# Table of formation energy and elastic constant C13 for crystals of space group P3m1

Calculations with SevenNet-0 in SevenNet gave the formation energy and elastic constant C13 listed here for 12 crystals of space group P3m1.

| crystal | formation energy (eV/atom) | C13 (GPa) |
|---|---|---|
| YAl4GaN6 | -1.169 | 103 |
| Al6CoNiRu | -0.428 | 108 |
| HfTiNbN3 | -1.522 | 244 |
| Zr4Hf2CN5 | -1.622 | 198 |
| In2Au3SnBi3 | -0.134 | 49 |
| Ti2Cr2SiC3 | -0.475 | 183 |
| In3TlN4 | 0.268 | 68 |
| AlInCo2Cu2 | 0.153 | 73 |
| AlGaBAs3 | -0.115 | 46 |
| Al2GaSb2As | -0.257 | 34 |
| MnCdTe2 | -0.297 | 27 |
| AlGaInN3 | -0.545 | 89 |

The formation energy is highest for In3TlN4 (0.268 eV/atom) and lowest for Zr4Hf2CN5 (-1.622 eV/atom). The elastic constant C13 and the formation energy tend to move in opposite directions: a higher elastic constant C13 usually goes with a lower formation energy. In3TlN4 and MnCdTe2 go against this tendency. The elastic constant C13 of In3TlN4 is higher (68 GPa against 27 GPa), yet its formation energy is higher: 0.268 eV/atom against -0.297 eV/atom. The 5 crystals that contain nitrogen have a mean formation energy of -0.918 eV/atom, the others one of -0.222 eV/atom.